## Table of calculated change in volume per atom, substitution energy and distance to the site's neighbours for point defects in crystals that contain molybdenum

For 9 point defects in crystals that contain molybdenum, the change in volume per atom, substitution energy and distance to the site's neighbours were calculated with r2SCAN+D3(BJ)-ATM. The calculations were performed with the unnamed plane-wave code, and the results are collected in the table.

```
crystal,crystal structure,defect,change in volume (%),substitution energy (eV),mean distance to neighbours (Å)
CaMoO4,I4_1/a,"W-doped, cell of 48 atoms",0.0,-0.74,1.79
TaW2Mo2N5,P3m1,"O-doped, cell of 40 atoms",0.9,-0.52,2.33
KMo3Se3,P6_3/m,"S-doped, cell of 28 atoms",-0.6,-0.34,2.54
MoSe2,P6_3/mmc,"Ge-doped, cell of 24 atoms",2.4,4.61,2.58
MoP2,Cmc2_1,"Zr-doped, cell of 36 atoms",1.9,-0.43,2.59
MoSeS,R3m,"Br-doped, −3% biaxial strain in the (0001) plane, cell of 36 atoms",0.8,1.58,2.59
MoS2,R3m,"I-doped, cell of 48 atoms",2.5,2.33,2.79
AuIrMo6,Pm-3,"Pt-doped, cell of 32 atoms",-0.5,-1.18,2.79
Mo2Te3Se,P3m1,"Bi-doped, cell of 24 atoms",1.0,1.95,2.82
```

In general, a larger change in volume per atom is accompanied by a higher substitution energy. One deviation from the trend is found when W-doped CaMoO4 is compared with S-doped KMo3Se3: with a larger change in volume per atom (0.0 % against -0.6 %), W-doped CaMoO4 nevertheless has a substitution energy that is lower (-0.74 eV against -0.34 eV).

Zr-doped MoP2 and Br-doped MoSeS constitute a further exception. The change in volume per atom of Zr-doped MoP2 (1.9 %) is larger than that of Br-doped MoSeS (0.8 %), but its substitution energy (-0.43 eV) is lower than that of Br-doped MoSeS (1.58 eV). The substitution energy ranges from -1.18 eV for Pt-doped AuIrMo6 to 4.61 eV for Ge-doped MoSe2. Among the crystals in the table, 4 contain selenium. Their mean substitution energy is 1.95 eV, while that of the others is -0.11 eV.